# Crystals that contain tellurium and their calculated Poisson's ratio, Grüneisen parameter and Debye temperature

For 10 crystals that contain tellurium, the Poisson's ratio, Grüneisen parameter and Debye temperature were calculated with PBEsol, using Quantum ESPRESSO. The results are given in the table below.

| crystal | Poisson's ratio | Grüneisen parameter at 300 K | elastic Debye temperature (K) |
|---|---|---|---|
| Ca2TeS (P4/mmm) | 0.2322 | 2.1 | 320.46 |
| Ba2TeS (P4/mmm) | 0.2645 | 2.0 | 207.65 |
| ZrTe (WC type) | 0.2566 | 1.5 | 326.88 |
| Sr3CaTe4 (Pm-3m) | 0.2452 | 1.5 | 218.43 |
| K2Te (antifluorite) | 0.2964 | 1.3 | 154.37 |
| SrCaTe2 (P4/mmm) | 0.2444 | 1.5 | 227.80 |
| HgCdTe2 (P-4m2) | 0.3542 | 0.5 | 144.87 |
| BaTe (rock salt) | 0.2658 | 1.5 | 175.83 |
| TeSe (C2) | 0.2389 | 1.1 | 198.05 |
| Sr2TeS (P4/mmm) | 0.2385 | 1.9 | 256.73 |

Among these crystals, the Grüneisen parameter of Ca2TeS is the largest, at 2.1. That of HgCdTe2 is the smallest, at 0.5. On the whole, a higher Debye temperature goes together with a larger Grüneisen parameter in this table. One exception concerns ZrTe and Ba2TeS. The Debye temperature is higher for ZrTe (326.88 K) than for Ba2TeS (207.65 K), while the Grüneisen parameter of ZrTe, at 1.5, is smaller than that of Ba2TeS, at 2.0. The 3 crystals that contain sulfur have a mean Grüneisen parameter of 2.0, while the others have a mean of 1.3.